### Volume per atom, density and lattice parameter b for a set of crystals of space group F222 that contain aluminium

For 6 crystals of space group F222 that contain aluminium, the volume per atom, density and lattice parameter b were calculated with PET-OMat-S, using UPET 0.3.1. The values are collected below. Unlike the other columns, the mean atomic mass comes from the formula, not from the calculations.

| crystal | volume per atom (Å³) | density (g/cm³) | mean atomic mass (u) | b (Å) |
|---|---|---|---|---|
| TiNbAl4 | 16.7 | 4.125 | 41.45 | 8.2827 |
| TiAl4Mo | 15.9 | 4.371 | 41.96 | 8.2918 |
| VAlAg4O6 | 12.5 | 6.684 | 50.45 | 8.3288 |
| TiTaAl4 | 16.6 | 5.611 | 56.12 | 8.3200 |
| TiAl4W | 15.9 | 5.913 | 56.61 | 8.3008 |
| AlIn2Sb2As | 25.2 | 6.311 | 95.84 | 7.9467 |

The lattice parameter b and the volume per atom tend to run against each other. A larger lattice parameter b usually comes with a smaller volume per atom. Compare TiTaAl4 and TiAl4Mo: the lattice parameter b is 8.3200 Å for TiTaAl4 and 8.2918 Å for TiAl4Mo, while the volume per atom is 16.6 Å³ and 15.9 Å³. So here the larger lattice parameter b goes with the larger volume per atom. The lattice parameter b is largest for VAlAg4O6 (8.3288 Å) and smallest for AlIn2Sb2As (7.9467 Å).